## Computed volume per atom, maximum zone-centre phonon frequency without LO shift and density across crystals that contain niobium

So far, 7 crystals that contain niobium have been calculated with r2SCAN in VASP, and their volume per atom, maximum zone-centre phonon frequency without LO shift and density are listed in the table. Only the mean atomic mass does not come from the calculations, since it follows directly from the formula.

```
crystal     structure  volume per atom (Å³)  mean atomic mass (u)  max. phonon at Γ, no LO shift (cm⁻¹)  density (g/cm³)
TiNbRu2       Heusler                  15.1                  85.7                                   217            9.411
NbP         rock salt                  16.2                  61.9                                   276            6.339
Nb3Si      Cu3Au type                  17.0                  76.7                                   292            7.505
Ba2TiNbO6      P4/mmm                  13.3                  51.1                                   652            6.381
ScNbO4          P-4m2                  10.6                  33.6                                   666            5.274
NbAlO4          P-4m2                   9.8                  30.6                                   744            5.183
NbH            I4/mmm                  10.1                  47.0                                  1699            7.750
```

Among these crystals, Nb3Si has the largest volume per atom (17.0 Å³) and NbAlO4 the smallest (9.8 Å³). As a rule, a larger volume per atom goes along with a higher mean atomic mass in this table. The trend does not hold for NbP and TiNbRu2. Although NbP has the larger volume per atom (16.2 Å³ against 15.1 Å³), its mean atomic mass is lower: 61.9 u against 85.7 u. On average, the volume per atom comes to 11.2 Å³ for the 3 crystals that contain oxygen, against 14.6 Å³ for the rest.